# Crystals of space group Imm2 that contain phosphorus compared by mean nearest-neighbour distance, longitudinal speed of sound and Young's modulus

Here we look at 11 crystals of space group Imm2 that contain phosphorus. For each one, the mean nearest-neighbour distance, longitudinal speed of sound and Young's modulus were computed with PET-MAD-S 1.6, using UPET, and the results are collected in the table.

| crystal | mean nearest-neighbour distance (Å) | longitudinal speed of sound (km/s) | Young's modulus (GPa) |
|---|---|---|---|
| In5As3P2 | 2.59 | 4.244 | 68.88 |
| In3AsP2 | 2.57 | 4.439 | 72.47 |
| Al5Sb4P | 2.56 | 4.935 | 77.99 |
| Al2GaSb2P | 2.48 | 4.901 | 83.50 |
| Al2Ga3Sb3P2 | 2.47 | 4.846 | 88.81 |
| Ga3SbAsP | 2.46 | 4.761 | 98.43 |
| Al2Ga2InP5 | 2.39 | 6.124 | 110.90 |
| AlGaBP3 | 2.20 | 7.739 | 167.82 |
| Ga2BP3 | 2.11 | 7.020 | 173.57 |
| Al3P2N | 2.07 | 8.700 | 166.12 |
| B5SbP4 | 1.98 | 9.398 | 322.94 |

Sort the rows by Young's modulus and the mean nearest-neighbour distance mostly drops as you go, so a higher Young's modulus usually means a smaller mean nearest-neighbour distance. Not every pair follows this rule. AlGaBP3 has a higher Young's modulus than Al3P2N (167.82 GPa against 166.12 GPa), yet its mean nearest-neighbour distance is larger: 2.20 Å against 2.07 Å. Start by finding the ends of the range. In5As3P2 has the largest mean nearest-neighbour distance in the table, 2.59 Å, and B5SbP4 has the smallest mean nearest-neighbour distance, 1.98 Å.